### Results for crystals that contain germanium: volume per atom and minimum direct gap

This table gives the volume per atom and minimum direct gap of 11 crystals that contain germanium. The values are results of calculations with PBEsol in Quantum ESPRESSO.

```json
[
  {"crystal": "Cs2GeSnI6 (P4/m)", "volume per atom (Å³)": 42.8, "minimum direct gap (eV)": 0.17},
  {"crystal": "BaGe2SnO7 (Imma)", "volume per atom (Å³)": 11.8, "minimum direct gap (eV)": 0.92},
  {"crystal": "ZrNiGe (half-Heusler)", "volume per atom (Å³)": 16.4, "minimum direct gap (eV)": 1.00},
  {"crystal": "SrSiGePbO6 (Pmmm)", "volume per atom (Å³)": 10.6, "minimum direct gap (eV)": 1.12},
  {"crystal": "MgCdGe2P4 (I-4)", "volume per atom (Å³)": 22.0, "minimum direct gap (eV)": 1.33},
  {"crystal": "TiGe2SnO6 (P4/mmm)", "volume per atom (Å³)": 12.1, "minimum direct gap (eV)": 1.93},
  {"crystal": "MgGa2GeN4 (I-4)", "volume per atom (Å³)": 11.5, "minimum direct gap (eV)": 1.97},
  {"crystal": "GeO2 (I4/mmm)", "volume per atom (Å³)": 21.4, "minimum direct gap (eV)": 2.91},
  {"crystal": "ZrGeO3 (Amm2)", "volume per atom (Å³)": 14.0, "minimum direct gap (eV)": 2.97},
  {"crystal": "K2GePbO4 (C2)", "volume per atom (Å³)": 17.4, "minimum direct gap (eV)": 3.00},
  {"crystal": "La2MgGeO6 (R-3)", "volume per atom (Å³)": 11.6, "minimum direct gap (eV)": 4.56}
]
```

The table gives no sign of a clear link between the volume per atom and the minimum direct gap.